Using GPAW 26.7.0 with PBE, the density of states near the Fermi level and work function were calculated for 17 films with (110) faces, and the results are collected below.

```
crystal	crystal structure	film	DOS within 0.2 eV of the Fermi level (states/eV per atom)	work function (eV)
HfTiN2(110)	P4/mmm	8.8 Å	0.529	2.330
Hf2Fe3Co5(110)	–	10 Å, Hf at the surface	0.631	3.708
NbVC2(110)	P4/mmm	6.5 Å	0.641	3.737
LiAl2Ni(110)	Heusler	4.2 Å	0.376	3.790
MgNiBi(110)	half-Heusler	8.9 Å	0.687	4.147
HfPd2(110)	I4/mmm	4.8 Å	0.638	4.161
NiCuAgSn(110)	F-43m	4.4 Å	0.626	4.202
TaNbGa6(110)	Cmme	11.5 Å	0.526	4.249
TiMnCo2(110)	Heusler	4.1 Å	0.953	4.298
Cu(110)	fcc	14.2 Å	0.303	4.346
Fe2CoNiB2(110)	Fmm2	7.2 Å	0.782	4.480
FePd(110)	P4/mmm	11.5 Å	0.880	4.535
TiZn2Cu(110)	–	8 Å, Ti at the surface	1.073	4.535
Fe4Ni3(110)	C2/m	7.9 Å	1.062	4.650
Fe3Pd2Pt(110)	P4/mmm	7.7 Å	0.980	4.653
Al5Fe2Ni7(110)	–	14 Å, Fe at the surface	0.655	4.698
VNiPd(110)	Imm2	8.6 Å	1.258	4.851
```

Among the crystals listed, VNiPd(110) has the largest work function (4.851 eV) and HfTiN2(110) the smallest (2.330 eV). A higher density of states near the Fermi level is, for the most part, accompanied by a larger work function.

NbVC2(110) and Cu(110) run against this tendency. The density of states near the Fermi level of NbVC2(110) is higher (0.641 states/eV per atom against 0.303 states/eV per atom), yet its work function is smaller (3.737 eV against 4.346 eV). Of the crystals listed, 3 contain hafnium. Their mean work function is 3.400 eV, while that of the others is 4.369 eV. Although their density of states near the Fermi level is almost equal, at 0.529 states/eV per atom for HfTiN2(110) and 0.526 states/eV per atom for TaNbGa6(110), the two differ markedly in work function: 2.330 eV against 4.249 eV.